### Crystals that contain magnesium: band gap and formation energy

Here you will find calculated values of the band gap and formation energy for 8 crystals that contain magnesium. The calculations were done with PBEsol in GPAW 26.7.0. Unlike the other columns, the mean atomic mass was not calculated but taken from the formula of each crystal.

```
crystal     structure  band gap (eV)  formation energy (eV/atom)  mean atomic mass (u)
Mg3Cu3P4        P-43m           0.00                       −0.21                  38.7
Mg2CdSnSe4     P4/mmm           0.00                       −0.81                  74.5
Ca4Mg7Zn         Amm2           0.00                       −0.12                  33.0
MgPbAsP           R3m           0.00                       −0.03                  84.4
BaCaMg4Sb4       P2/m           0.68                       −0.74                  76.2
Mg2ZnPbTe4         Cm           1.05                       −0.51                 103.9
Mg5ZnO6         P-6m2           2.59                       −2.49                  23.6
Mg3CdF8          Pmmm           4.75                       −3.14                  28.1
```

Crystals with a larger band gap mostly have a lower formation energy, though not in every case. Compare Mg2ZnPbTe4 with Mg2CdSnSe4. Although Mg2ZnPbTe4 has the larger band gap (1.05 eV, against 0.00 eV for Mg2CdSnSe4), its formation energy of −0.51 eV/atom is higher than the −0.81 eV/atom of Mg2CdSnSe4.